# Electron affinity, net spin moment per atom and ionisation energy across single layers

The numbers below are calculated, not measured: electron affinity, net spin moment per atom and ionisation energy for 7 single layers, obtained with MS2 in GPAW. The crystal structures were relaxed beforehand with PBEsol, not with the method used for these values.

```
crystal  electron affinity (eV)  net moment per atom (μB)  ionisation energy (eV)
HfVS4                       6.3                       0.2                     6.4
CoBr2                       4.9                       1.0                     6.1
CrSiTe3                     4.5                       0.6                     5.1
CrGeTe3                     4.7                       0.6                     5.0
VS2                         5.9                       0.3                     6.2
CuF2                        5.8                       0.3                     7.8
CrSnTe3                     4.7                       0.6                     5.0
```

There is a general tendency for the electron affinity to be larger when the ionisation energy is higher, but it is a tendency, not a strict rule. Compare CrSiTe3 with CrGeTe3. Although CrSiTe3 has the higher ionisation energy, 5.1 eV against 5.0 eV, its electron affinity of 4.5 eV is smaller than that of CrGeTe3, 4.7 eV.